### Band gaps for a set of crystals of space group P6_3/mmc

For 8 crystals of space group P6_3/mmc, the band gaps were computed with PBE+D3(BJ), using CP2K. The results are given in the table. Before these calculations, the structures were relaxed with a different method, PBE. Unlike the other columns, the mean atomic mass follows from the chemical formula and needs no calculation.

| crystal | band gap (eV) | mean atomic mass (u) |
|---|---|---|
| CaMg2 | 0.00 | 29.56 |
| GaInSe3 | 0.00 | 84.29 |
| BaCu | 0.00 | 100.44 |
| GaInS3 | 0.00 | 56.14 |
| Li3Bi | 0.39 | 57.45 |
| Li3Sb | 0.48 | 35.65 |
| Li3As | 0.71 | 23.94 |
| Li3P | 0.75 | 12.95 |

The mean atomic mass and the band gap tend to move in opposite directions here: a higher mean atomic mass usually comes with a smaller band gap. Li3Bi and CaMg2 go against this trend. Li3Bi has the higher mean atomic mass of the two (57.45 u against 29.56 u), yet its band gap (0.39 eV) is larger than that of CaMg2 (0.00 eV). Averaged over the 4 crystals that contain lithium, the band gap is 0.58 eV. For the remaining crystals the mean is 0.00 eV. The series Li3P 0.75 eV, Li3As 0.71 eV, Li3Sb 0.48 eV, Li3Bi 0.39 eV replaces one element by the next one down its group each time. The band gap goes down at each step.